## Comparing mean nearest-neighbour distance and effective hole mass across crystals of space group Amm2

Below are 11 crystals of space group Amm2. Their mean nearest-neighbour distance and effective hole mass come from calculations with rVV10, run in the unnamed plane-wave code. The mean atomic mass is not a calculated result. It follows directly from the formula of each crystal.

```
crystal    mean atomic mass (u)  mean nearest-neighbour distance (Å)  hole mass (mₑ)
ScGaBN3                      28                                 1.70             3.2
AlBP2                        25                                 2.00             0.7
MgGe3O4                      38                                 2.01             1.7
MgGe2SnO4                    44                                 2.04             1.4
AlBAs2                       47                                 2.10             0.7
MgSn3O4                      56                                 2.13             1.0
Sr3PbO4                      67                                 2.53             0.2
Sn2SeS                       87                                 2.69             0.1
Pb2SeS                      131                                 2.81             0.2
In2ICl                       98                                 3.05             0.3
Tl2ICl                      143                                 3.16             0.4
```

The mean nearest-neighbour distance and the effective hole mass tend to move in opposite directions. A crystal with a larger mean nearest-neighbour distance usually has a smaller effective hole mass. Tl2ICl and Sn2SeS go against this tendency. Tl2ICl has the larger mean nearest-neighbour distance of the two (3.16 Å and 2.69 Å), but its effective hole mass of 0.4 mₑ is larger than that of Sn2SeS, which is 0.1 mₑ. The effective hole mass is largest for ScGaBN3 (3.2 mₑ) and smallest for Sn2SeS (0.1 mₑ).